# Surface energy and mean nearest-neighbour distance for a set of films that contain indium

Each row holds one of 10 films that contain indium, together with its surface energy and mean nearest-neighbour distance. The values come from PET-MAD-S 1.6 calculations run in UPET 0.3.1.

| crystal | crystal structure | film | surface energy (J/m²) | mean nearest-neighbour distance (Å) |
|---|---|---|---|---|
| GaIn3Te4(100) | I-42m | 12.4 Å | 0.17 | 2.876 |
| AgInTe2(110) | I-42d | 7.0 Å | 0.28 | 2.751 |
| GaInAsP(11-20) | R3m | 8.1 Å | 0.56 | 2.433 |
| In2Au(111) | antifluorite | 3.9 Å | 0.57 | 2.789 |
| BaIn4(100) | I4/mmm | 9.9 Å | 0.58 | 3.099 |
| In4CuAg(100) | I422 | 13.5 Å | 0.59 | 2.758 |
| Al2InAsP2(11-20) | P3m1 | 8.0 Å | 0.81 | 2.388 |
| YScInN3(010) | Imm2 | 9.5 Å | 1.09 | 2.270 |
| Ga2InN3(110) | Cmc2_1 | 9.9 Å | 1.71 | 1.941 |
| InAlN2(010) | Pna2_1 | 6.6 Å | 1.88 | 1.891 |

- At the top end of the mean nearest-neighbour distance range stands BaIn4(100) with 3.099 Å. The bottom end is InAlN2(010) with 1.891 Å.
- On the whole, surface energy and mean nearest-neighbour distance move in opposite directions: where the surface energy is higher, the mean nearest-neighbour distance tends to be smaller.
- Not every pair follows this. BaIn4(100) has a higher surface energy than AgInTe2(110), 0.58 J/m² against 0.28 J/m², yet its mean nearest-neighbour distance is larger: 3.099 Å against 2.751 Å.